For 15 crystals of space group I-42m that contain sulfur, the band gap and mean nearest-neighbour distance given here come from PBEsol calculations run in GPAW.

| crystal | band gap (eV) | mean nearest-neighbour distance (Å) |
|---|---|---|
| In2CdS4 | 1.3 | 2.48 |
| Hf3NbS8 | 0.0 | 2.45 |
| Hf3TiS8 | 0.6 | 2.42 |
| ZnAu2SnS4 | 0.0 | 2.39 |
| Na2SrSiS4 | 3.0 | 2.39 |
| ZnIn2S4 | 1.4 | 2.37 |
| GaCd2CuS4 | 0.6 | 2.36 |
| FeAg2SnS4 | 0.0 | 2.35 |
| Cu2HgSnS4 | 0.0 | 2.34 |
| Zn2InCuS4 | 0.8 | 2.32 |
| CuAg2AsS4 | 0.0 | 2.32 |
| TiCu2HgS4 | 0.4 | 2.31 |
| CdAg2SiS4 | 0.9 | 2.29 |
| Zn2AlCuS4 | 1.7 | 2.28 |
| NaAg2PS4 | 1.5 | 2.27 |

Sorting by mean nearest-neighbour distance does not bring the band gaps into any clear order. In2CdS4 has the largest mean nearest-neighbour distance in the table (2.48 Å), and NaAg2PS4 has the smallest mean nearest-neighbour distance (2.27 Å).